For 8 chromium vacancies in crystals that contain oxygen, the outward shift of the neighbours and maximum shift of a host atom were calculated with PBEsol using VASP. The results are given in the table.

| crystal | crystal structure | defect | mean outward shift of neighbours (Å) | max. shift of a host atom (Å) |
|---|---|---|---|---|
| Cr2O3 | R-3c | Cr vacancy, cell of 39 atoms | 0.10 | 0.1 |
| MnCrO4 | Cmmm | Cr vacancy, cell of 23 atoms | 0.12 | 0.2 |
| CrBO3 | R-3c | Cr vacancy, cell of 39 atoms | 0.18 | 0.2 |
| CrGaO3 | R3c | Cr vacancy, cell of 39 atoms | 0.14 | 0.2 |
| CrO2 | P4_2/mnm | Cr vacancy, cell of 23 atoms | 0.17 | 0.2 |
| NaCrO2 | R-3m | Cr vacancy, cell of 27 atoms | 0.22 | 0.3 |
| MgCr2O4 | I4_1/amd | Cr vacancy, cell of 27 atoms | 0.18 | 0.3 |
| ZnCr2O4 | spinel | Cr vacancy, cell of 27 atoms | 0.20 | 0.3 |

The Cr vacancy in NaCrO2 has the largest outward shift of the neighbours of all entries, 0.22 Å, while the Cr vacancy in Cr2O3 has the smallest outward shift of the neighbours, 0.10 Å. The maximum shift of a host atom tends to increase with the outward shift of the neighbours: crystals whose outward shift of the neighbours is larger mostly have a larger maximum shift of a host atom.